For 10 crystals of two elements I calculated the minimum direct gaps with HSEsol, running the calculations in VASP. The results are in the table that follows. All structures come from an earlier relaxation with LDA. Unlike the other columns, the mean atomic mass follows from the formula alone.

| crystal | mean atomic mass (u) | minimum direct gap (eV) |
|---|---|---|
| PbTe (rock salt) | 167.40 | 0.9 |
| CdSe (wurtzite) | 95.69 | 1.6 |
| HgH2 (rutile) | 67.54 | 3.2 |
| NbN (I4_1md) | 53.46 | 1.1 |
| SnO2 (P4_2/mnm) | 50.24 | 2.9 |
| GeO2 (P4_2/mnm) | 34.88 | 3.8 |
| SrH2 (rutile) | 29.88 | 3.2 |
| AlN (wurtzite) | 20.49 | 5.8 |
| SiO2 (P4_12_12) | 20.03 | 7.6 |
| CaH2 (rutile) | 14.03 | 3.7 |

A larger minimum direct gap usually goes with a lower mean atomic mass here. Compare AlN with CaH2. Although AlN has the larger minimum direct gap, 5.8 eV against 3.7 eV, its mean atomic mass of 20.49 u is higher than that of CaH2, 14.03 u. I find the largest minimum direct gap for SiO2, 7.6 eV, and the smallest for PbTe, 0.9 eV. If I take the 3 crystals that contain oxygen, their minimum direct gaps average 4.8 eV. For the rest of the table the average is 2.8 eV.